We calculated electron affinity, ionisation energy and minimum direct gap for 9 films that contain oxygen with PBEsol+U. SIESTA was used for all runs. The results are listed below. The crystal structures were relaxed beforehand with PBEsol.

```
crystal,crystal structure,film,electron affinity (eV),ionisation energy (eV),minimum direct gap (eV)
Cs2CuAuO2(010),C2/m,11.6 Å,0.997,2.35,1.4
ScInCu2O4(010),C2/m,4.9 Å,3.644,4.50,0.9
AlInCu2O4(11-20),P-3m1,7.7 Å,4.244,4.81,0.6
Cu2O(111),Pn-3m,9.8 Å,4.302,5.13,0.8
TiGe2O6(001),C2,5.8 Å,4.749,7.25,2.5
TiO2(110),P4_2/mnm,9.7 Å,5.615,7.28,1.7
HfTiO4(100),Pmn2_1,3.9 Å,2.982,7.47,4.5
ZrTiO4(010),P2/c,5.1 Å,3.992,7.90,3.9
TiSiO4(100),Cmmm,6.2 Å,4.309,7.91,3.6
```

A larger minimum direct gap tends to go with a higher ionisation energy. This is a tendency, not a strict rule. Compare Cs2CuAuO2(010) with AlInCu2O4(11-20). The minimum direct gap is 1.4 eV for Cs2CuAuO2(010) and 0.6 eV for AlInCu2O4(11-20). The ionisation energy is 2.35 eV for Cs2CuAuO2(010) and 4.81 eV for AlInCu2O4(11-20), so Cs2CuAuO2(010) has the lower ionisation energy despite its larger minimum direct gap. Another case is HfTiO4(100) compared with TiSiO4(100). HfTiO4(100) has the larger minimum direct gap of the two, 4.5 eV, while TiSiO4(100) has 3.6 eV. However, the ionisation energy of HfTiO4(100) is 7.47 eV, which is lower than the value for TiSiO4(100), 7.91 eV.